We calculated the elastic constant C44, shear modulus and formation energy of 10 crystals of space group P-6m2 that contain arsenic with MACE-MPA-0, using MACE, and collect the values below.

| crystal | C44 (GPa) | shear modulus (GPa) | formation energy (eV/atom) |
|---|---|---|---|
| Cd4As2Se | 7.58 | 11 | −0.18 |
| CsBa2AsCl2 | 10.56 | 11 | −1.76 |
| RbCa4AsO3 | 6.82 | 12 | −1.97 |
| Ca4As2Se | 11.36 | 12 | −1.15 |
| CsCa4AsO3 | 10.97 | 15 | −1.95 |
| KCa4AsO3 | 12.77 | 16 | −1.98 |
| La2Be3As4 | 22.95 | 30 | −0.60 |
| LaYBe3As4 | 24.04 | 33 | −0.57 |
| Y2Be3As4 | 25.42 | 33 | −0.55 |
| Mo2AsP | 142.34 | 128 | −0.45 |

The series KCa4AsO3 16 GPa, RbCa4AsO3 12 GPa, CsCa4AsO3 15 GPa replaces one element by the next heavier one in its group. The shear modulus does not change in one direction. Crystals with a higher shear modulus mostly have a higher elastic constant C44 as well. RbCa4AsO3 and CsBa2AsCl2 go against this tendency. RbCa4AsO3 has the higher shear modulus (12 GPa against 11 GPa), yet its elastic constant C44, 6.82 GPa, is lower than that of CsBa2AsCl2, 10.56 GPa.